# How crystals with the fluorite structure compare: band gaps

We calculated the band gaps of 8 crystals with the fluorite structure. The method was TPSS, and the program was Quantum ESPRESSO. The results fill the table below. The crystal structures were relaxed beforehand with a different method, r2SCAN. One column needs no calculation. The mean atomic mass comes straight from the formula.

| crystal | band gap (eV) | mean atomic mass (u) |
|---|---|---|
| LaH2 | 0.0 | 46.98 |
| TiH2 | 0.0 | 16.63 |
| ScH2 | 0.0 | 15.66 |
| YH2 | 0.0 | 30.31 |
| CdF2 | 3.5 | 50.14 |
| CaBr2 | 4.1 | 66.63 |
| MgF2 | 6.9 | 20.77 |
| CaF2 | 7.9 | 26.02 |

Group the crystals by whether they contain hydrogen. The 4 that do have a mean band gap of 0.0 eV. The others have 5.6 eV. The mean atomic mass and the band gap show no clear link in this table.